Using GPAW, the maximum atomic spin moment and surface energy of 11 films that contain iron were calculated with PBEsol. The results are tabulated below.

| crystal | crystal structure | film | max. spin moment of an atom (μB) | surface energy (J/m²) |
|---|---|---|---|---|
| LiFe6Ge4(0001) | R-3m | 19.1 Å | 1.9 | 1.730 |
| Fe3Ge(111) | Cu3Au type | 4.2 Å | 2.3 | 1.884 |
| Fe2AsI(11-20) | P-6m2 | 3.7 Å | 2.3 | 0.778 |
| BaFe2S2O(100) | Pmmn | 3.8 Å | 2.5 | 0.501 |
| Fe3Ni2(001) | Immm | 13.1 Å | 2.6 | 2.559 |
| Fe3Pt(111) | Cu3Au type | 8.5 Å | 2.7 | 2.246 |
| FeCo2Ge(110) | Heusler | 6.0 Å | 2.9 | 1.956 |
| Fe3Pd(110) | Fm-3m | 8.3 Å | 2.9 | 2.162 |
| Tl2FeGeTe4(100) | I-42m | 4.1 Å | 3.1 | 0.229 |
| KFeCl3(001) | Pnma | 14.2 Å | 3.4 | 0.250 |
| MnFeCoPt(110) | P4mm | 4.0 Å | 3.6 | 2.240 |

The highest surface energy in the table is found for Fe3Ni2(001) (2.559 J/m²), the lowest for Tl2FeGeTe4(100) (0.229 J/m²). In these data, the maximum atomic spin moment gives no clear indication of the surface energy.